Volume per atom, density and formation energy computed for crystals of space group P-6m2

Listed below are the volume per atom, density and formation energy of 9 crystals of space group P-6m2, as calculated using PET-OMat-S+D3(BJ) and the UPET code.

```
crystal   volume per atom (Å³)  density (g/cm³)  formation energy (eV/atom)
AlB3As4                 20.554             3.63                       0.748
CsZnSb                  35.806             4.95                      -0.317
SiSn                    27.013             4.51                       0.128
Ba6Bi2PN                37.234             5.74                      -0.828
CsZnP                   27.880             4.55                      -0.391
B4AsN3                  11.732             2.83                       0.204
GaSe                    24.481             5.04                      -0.557
W2Se3S                  19.359             9.10                      -0.650
CsZnAs                  30.456             4.97                      -0.392
```

Among the crystals considered, AlB3As4 has the highest formation energy (0.748 eV/atom) and Ba6Bi2PN the lowest (-0.828 eV/atom). As a rule, though not without exceptions, crystals whose density is higher have a lower formation energy.

An exception is AlB3As4: its density (3.63 g/cm³) is higher than that of B4AsN3 (2.83 g/cm³), yet its formation energy (0.748 eV/atom) is higher than that of B4AsN3 (0.204 eV/atom). For the 3 crystals that contain arsenic, the mean formation energy amounts to 0.187 eV/atom. The remaining crystals average -0.436 eV/atom. Descending the group, the formation energy shows no consistent direction (CsZnP -0.391 eV/atom, CsZnAs -0.392 eV/atom, CsZnSb -0.317 eV/atom).